For this part of the report we calculated the maximum gap near the Fermi level and maximum atomic spin moment of 11 point defects in crystals that contain nitrogen using LDA in SIESTA 5.4.2, and the results are collected in the table. All crystal structures come from an earlier relaxation with PBEsol.

```
crystal,crystal structure,defect,max. gap near the Fermi level (eV),max. spin moment of an atom (μB)
Sc6InN7,R-3m,"Sc vacancy (site 1 of 3), cell of 41 atoms",0.514,0.128
Ga3AlN4,Pm,"Pb-doped, cell of 32 atoms",1.453,0.183
GaAlN2,P3m1,"Ga interstitial, cell of 37 atoms",1.333,0.217
Sr2BBrN2,R-3m,"S-doped, cell of 24 atoms",2.559,0.243
NaNO3,R-3c,4.17% Cl,1.184,0.351
Al2Ga5InN8,I-4m2,"Ga vacancy (site 1 of 2), cell of 31 atoms",1.510,0.430
Si3N4,I-43d,"Si vacancy, cell of 27 atoms",3.301,0.599
Al2GaN3,Cm,"Al vacancy (site 4 of 4), cell of 35 atoms",2.712,0.624
Al3InN4,P-43m,"In vacancy, cell of 31 atoms",1.946,0.624
Ca2BrN,R-3m,"Br interstitial, +2.25% biaxial strain in the (0001) plane, cell of 29 atoms",1.502,0.687
InAlN2,P3m1,"Co-doped, cell of 36 atoms",0.495,2.668
```

We looked for a link between the maximum gap near the Fermi level and the maximum atomic spin moment, but in this table there is no clear one. Co-doped InAlN2 comes out with the largest maximum atomic spin moment in the table, 2.668 μB, while the Sc vacancy in Sc6InN7 has the smallest, 0.128 μB.